Below are the mean nearest-neighbour distance, density and formation energy of 17 crystals that contain tin. All values were calculated with SevenNet-l3i5, using SevenNet 0.13.0.

<table>
<tr><th>crystal</th><th>mean nearest-neighbour distance (Å)</th><th>density (g/cm³)</th><th>formation energy (eV/atom)</th></tr>
<tr><td>SnO2 (P6_222)</td><td>1.95</td><td>3.533</td><td>-1.242</td></tr>
<tr><td>Si2GeSnO8 (P-4m2)</td><td>1.65</td><td>2.492</td><td>-2.051</td></tr>
<tr><td>SnO2 (Pbcn)</td><td>2.07</td><td>6.737</td><td>-1.627</td></tr>
<tr><td>TiSnO4 (Pmn2_1)</td><td>2.01</td><td>5.474</td><td>-2.306</td></tr>
<tr><td>SiSn (P-3m1)</td><td>2.57</td><td>4.348</td><td>0.171</td></tr>
<tr><td>GeSn3O8 (Immm)</td><td>1.99</td><td>6.471</td><td>-1.604</td></tr>
<tr><td>SnSiO4 (P-3m1)</td><td>1.74</td><td>2.615</td><td>-1.835</td></tr>
<tr><td>Si3SnC4 (Amm2)</td><td>1.93</td><td>4.407</td><td>0.092</td></tr>
<tr><td>SnPbO3 (Amm2)</td><td>2.13</td><td>8.639</td><td>-1.371</td></tr>
<tr><td>Sn3N4 (Fd-3m)</td><td>2.15</td><td>7.162</td><td>0.162</td></tr>
<tr><td>ZrSnS4 (P-4m2)</td><td>2.56</td><td>4.275</td><td>-0.729</td></tr>
<tr><td>GeSnO3 (Amm2)</td><td>1.98</td><td>5.655</td><td>-1.211</td></tr>
<tr><td>TiSiSnC (P3m1)</td><td>2.23</td><td>4.584</td><td>0.575</td></tr>
<tr><td>SiSn (rock salt)</td><td>2.83</td><td>5.379</td><td>0.347</td></tr>
<tr><td>SnC (P6_3mc)</td><td>2.20</td><td>6.632</td><td>0.746</td></tr>
<tr><td>Si3Sn2Pb3 (Pm)</td><td>2.62</td><td>5.930</td><td>0.344</td></tr>
<tr><td>Zr10AlCd6Sn (P-31m)</td><td>2.94</td><td>7.272</td><td>-0.143</td></tr>
</table>

- A higher formation energy generally goes with a larger mean nearest-neighbour distance.
- SnC and Zr10AlCd6Sn run against this tendency. SnC has the higher formation energy, 0.746 eV/atom against -0.143 eV/atom, but its mean nearest-neighbour distance, 2.20 Å, is smaller than the 2.94 Å of Zr10AlCd6Sn.
- Of the crystals in the table, 8 contain oxygen. Their mean formation energy is -1.656 eV/atom, against 0.174 eV/atom for the remaining ones.